### Elastic constant C44, elastic constant C13 and minimum optical phonon frequency of crystals of two elements

Below are the elastic constant C44, elastic constant C13 and minimum optical phonon frequency of 8 crystals of two elements. The calculations used EAM as implemented in LAMMPS 22 Jul 2025.

```
crystal          C44 (GPa)  C13 (GPa)  min. optical phonon at Γ (cm⁻¹)
Ag6Au (R-3)          27.49         71                             80.8
CoCu (WC type)       49.48         72                            118.1
CoCu (R-3m)          51.49         74                            121.7
Co11Pd3 (P3m1)       53.69        123                             26.7
Co5Pd (P-6m2)        55.12        125                             58.8
CoCu (I4_1/amd)      97.42        125                            191.3
Au5Pd3 (I4/mmm)      53.09        162                             56.4
Fe3Co2 (I4/mmm)     127.02        164                            169.5
```

The elastic constant C13 ranges from 71 GPa for Ag6Au to 164 GPa for Fe3Co2. There is a tendency for the elastic constant C13 to be higher when the elastic constant C44 is higher. The tendency does not hold for Co5Pd and Au5Pd3. Although Co5Pd has a higher elastic constant C44 (55.12 GPa against 53.09 GPa), its elastic constant C13 of 125 GPa is lower than the 162 GPa of Au5Pd3. For the 3 entries that contain copper, the mean elastic constant C13 comes to 90 GPa. The other entries average 129 GPa.